Formation energies of crystals that contain selenium

For 8 crystals that contain selenium, the table gives the formation energies as PBEsol calculations in GPAW 26.7.0 yield them. The mean atomic mass does not come from the calculations but follows directly from the formula.

| crystal | structure | mean atomic mass (u) | formation energy (eV/atom) |
|---|---|---|---|
| CuBiSe2 | P3m1 | 108 | -0.08 |
| Sb2Se | I4_1/amd | 107 | -0.09 |
| ZnWSe4 | Cc | 94 | -0.23 |
| HfTiSe4 | Cmmm | 90 | -1.07 |
| InAgSeS | Cc | 83 | -0.40 |
| Nb2Se5 | C2/m | 83 | -0.39 |
| NbVSe4 | P2_1/c | 77 | -0.66 |
| Al5CuSe8 | F-43m | 59 | -0.77 |

As a rule, the crystals with the higher mean atomic mass also show the higher formation energy. Compare HfTiSe4 with NbVSe4: the mean atomic mass of HfTiSe4, 90 u, exceeds that of NbVSe4, 77 u, yet the formation energy of HfTiSe4, -1.07 eV/atom, is lower than the -0.66 eV/atom of NbVSe4. At the top of the range in formation energy stands CuBiSe2 with -0.08 eV/atom. At the bottom stands HfTiSe4 with -1.07 eV/atom.